### Calculated distance to the site's neighbours and substitution energy of point defects in crystals that contain indium

The table lists the distance to the site's neighbours and substitution energy of 14 point defects in crystals that contain indium, calculated with PET-OMAD-S+D3(BJ) in UPET.

| crystal | crystal structure | defect | mean distance to neighbours (Å) | substitution energy (eV) |
|---|---|---|---|---|
| Ga2In2TeSe3 | Cm | Br-doped, +1% biaxial strain in the (100) plane, cell of 32 atoms | 2.7876 | 0.00 |
| InAs | zinc blende | Pb-doped, cell of 32 atoms | 2.7099 | 1.06 |
| GaIn2AsP2 | P3m1 | Pb-doped, cell of 24 atoms | 2.6798 | 1.42 |
| In5As4P | R3m | Sn-doped, cell of 30 atoms | 2.6086 | 0.32 |
| Al3Ga2InAs3P3 | Cm | Sn-doped, cell of 36 atoms | 2.5800 | 1.88 |
| AlGaIn2As4 | R3m | Hg-doped, cell of 32 atoms | 2.5785 | 1.12 |
| Cs2InAgCl6 | Fm-3m | Mg-doped, cell of 40 atoms | 2.4844 | −3.19 |
| GaIn2As3 | I-4m2 | P-doped, cell of 30 atoms | 2.4534 | −0.09 |
| GaIn3AsP3 | Cm | Zn-doped, cell of 32 atoms | 2.3562 | 0.35 |
| Sc4In3N7 | C2/m | Cd-doped, cell of 28 atoms | 2.3547 | 1.34 |
| Al4InAs2P3 | Imm2 | Ge-doped, cell of 30 atoms | 2.3522 | 1.14 |
| Y3Sc2InN6 | P3m1 | Mg-doped, cell of 36 atoms | 2.3294 | 2.62 |
| InAlN2 | P3m1 | Sc-doped, cell of 36 atoms | 2.0448 | −3.60 |
| Ga3InCu4O8 | P2/m | Si-doped, cell of 32 atoms | 1.8383 | −0.94 |

The data give no clear sign that the distance to the site's neighbours depends on the substitution energy. A mean distance to the site's neighbours of 2.2430 Å is found for the 3 crystals that contain nitrogen, while the other crystals average 2.4935 Å. Across the table, the distance to the site's neighbours spans from 1.8383 Å for Si-doped Ga3InCu4O8 up to 2.7876 Å for Br-doped Ga2In2TeSe3. We consider neutral defects only. Their energies are computed for atoms exchanged with the pure elements.